Crystals of two elements and their calculated density, Fermi velocity and bulk modulus

The table below lists the density, Fermi velocity and bulk modulus of 6 crystals of two elements, all calculated with PBEsol in CP2K.

\begin{tabular}{lrrr}
\hline
crystal & density (g/cm³) & mean Fermi velocity (×10⁵ m/s) & bulk modulus (GPa) \\
\hline
LiSc (CsCl type) & 2.076 & 2.5 & 36.68 \\
TiAl3 (I4/mmm) & 3.400 & 4.6 & 107.96 \\
LiAs (P4/mmm) & 4.264 & 13.4 & 56.67 \\
InC (rock salt) & 7.646 & 8.1 & 139.93 \\
Ru2P (antifluorite) & 9.223 & 5.0 & 267.96 \\
TaC (NiAs type) & 13.925 & 4.9 & 313.57 \\
\hline
\end{tabular}

Of the crystals listed, TaC has the highest density, 13.925 g/cm³, and LiSc the lowest, 2.076 g/cm³. If the crystals are compared in pairs, the one with the higher density mostly has the higher bulk modulus too. An exception is found in LiAs and TiAl3, where the crystal with the higher density, LiAs (4.264 g/cm³ against 3.400 g/cm³), has the lower bulk modulus, 56.67 GPa against 107.96 GPa.